**Crystals that contain ruthenium and their volume per atom and density**

Each row of the table is one of 8 crystals that contain ruthenium. The columns give the volume per atom and density. These are results of HSE12 calculations in the unnamed code.

| crystal | volume per atom (Å³) | density (g/cm³) |
|---|---|---|
| Ru3WO8 (Immm) | 10.58 | 8.04 |
| TiCu4Ru (F-43m) | 12.63 | 8.84 |
| AlRu7 (I4/mmm) | 13.36 | 11.41 |
| Ru8W (I4/mmm) | 13.47 | 13.59 |
| Al2Ru (Pnma) | 13.66 | 6.28 |
| Al4RuOs (P2_1/c) | 13.73 | 8.05 |
| Al4RuOs (Pmc2_1) | 13.74 | 8.04 |
| PtRu (P4/nmm) | 14.08 | 17.47 |

PtRu has the largest volume per atom, with 14.08 Å³. Ru3WO8 has the smallest, with 10.58 Å³. In this table the density and the volume per atom show no clear relation. Density is the mean atomic mass divided by the volume per atom. With the mass in u and the volume in Å³, multiply by 1.6605 to get g/cm³. Compare Ru3WO8 with Al4RuOs (P2_1/c). The density is almost equal, 8.04 g/cm³ against 8.05 g/cm³. The volume per atom is not, 10.58 Å³ against 13.73 Å³.